Electron affinity and surface energy of films with (010) faces

The table gives electron affinity and surface energy for 11 films with (010) faces, calculated with PBE in VASP.

<table>
<tr><th>crystal</th><th>crystal structure</th><th>film</th><th>electron affinity (eV)</th><th>surface energy (J/m²)</th></tr>
<tr><td>ZrHfO4(010)</td><td>P2_1/m</td><td>7.2 Å</td><td>2.3</td><td>0.90</td></tr>
<tr><td>NaAlO2(010)</td><td>Pna2_1</td><td>3.5 Å</td><td>2.7</td><td>1.34</td></tr>
<tr><td>Ca2PbO4(010)</td><td>Pbam</td><td>5.0 Å</td><td>3.3</td><td>1.03</td></tr>
<tr><td>YTaPb2O6(010)</td><td>Amm2</td><td>9.3 Å</td><td>3.6</td><td>0.68</td></tr>
<tr><td>YIn2N3(010)</td><td>Immm</td><td>9.7 Å</td><td>3.7</td><td>0.76</td></tr>
<tr><td>AlGa2N3(010)</td><td>Imm2</td><td>19.1 Å</td><td>3.9</td><td>1.72</td></tr>
<tr><td>GaIn2Sb2As(010)</td><td>Cm</td><td>9.0 Å</td><td>3.9</td><td>0.39</td></tr>
<tr><td>GaAlSb2(010)</td><td>Cm</td><td>6.6 Å</td><td>4.7</td><td>0.52</td></tr>
<tr><td>SiO2(010)</td><td>Cc</td><td>13.2 Å</td><td>5.0</td><td>1.77</td></tr>
<tr><td>Al2AsP(010)</td><td>Cm</td><td>6.0 Å</td><td>5.1</td><td>0.85</td></tr>
<tr><td>SnO2(010)</td><td>Pbcn</td><td>8.7 Å</td><td>6.3</td><td>1.29</td></tr>
</table>

Across these crystals, surface energy and electron affinity appear unrelated. SnO2(010) has the largest electron affinity in the table, 6.3 eV. The smallest belongs to ZrHfO4(010), with 2.3 eV.